### Calculated Young's modulus, bulk modulus, density and minimum optical phonon frequency of crystals that contain germanium

This table holds calculated Young's modulus, bulk modulus, density and minimum optical phonon frequency for 17 crystals that contain germanium. The method was PET-OMat-S, and the program was UPET.

| crystal | structure | Young's modulus (GPa) | bulk modulus (GPa) | density (g/cm³) | min. optical phonon at Γ (cm⁻¹) |
|---|---|---|---|---|---|
| HfSiGe2O8 | C2 | 34.30 | 9.6 | 3.704 | 50.4 |
| GePb2C | P6_3mc | 37.85 | 46.0 | 7.928 | 21.6 |
| Ge2SnPb2C | I-4m2 | 60.73 | 49.4 | 6.987 | 40.4 |
| Ge13Pb3 | P3m1 | 63.62 | 46.0 | 5.922 | 20.3 |
| GeSn2S3 | P-3m1 | 72.24 | 56.1 | 4.825 | -89.3 |
| Si5GePb2 | Cm | 74.04 | 57.6 | 5.147 | 39.6 |
| Pt2GePb | Pmn2_1 | 81.41 | 106.4 | 14.312 | 45.6 |
| HfSi2Ge2C | Imm2 | 84.15 | 92.7 | 5.800 | 51.0 |
| ZrNiSiGe | Pmn2_1 | 88.84 | 101.2 | 6.683 | 72.4 |
| HfNi3Si3Ge | Pm | 130.89 | 140.0 | 7.705 | 68.6 |
| Si14GeSn | P-4m2 | 134.55 | 80.1 | 2.837 | 91.8 |
| Mn3Ge | Cu3Au type | 182.68 | 164.6 | 8.067 | 200.4 |
| FeMoGe | P-62m | 188.09 | 162.6 | 9.079 | 55.7 |
| Pt2Ir2Si3Ge | Pm | 198.67 | 181.1 | 12.651 | 54.8 |
| Ti3TaSi4Ge4 | C2 | 230.97 | 134.7 | 6.597 | 89.7 |
| Ta2MoSi5Ge | Cm | 312.59 | 176.8 | 8.458 | 113.3 |
| TaWSi3Ge | Amm2 | 332.26 | 183.7 | 9.879 | 127.5 |

In most cases, where the density is higher, the bulk modulus is higher. Not all pairs follow the trend. GePb2C has a higher density than HfSi2Ge2C (7.928 g/cm³ vs. 5.800 g/cm³). Its bulk modulus is lower, though: 46.0 GPa vs. 92.7 GPa. The minus sign on a frequency marks it as imaginary. One imaginary frequency is enough to show that the structure is unstable in this form.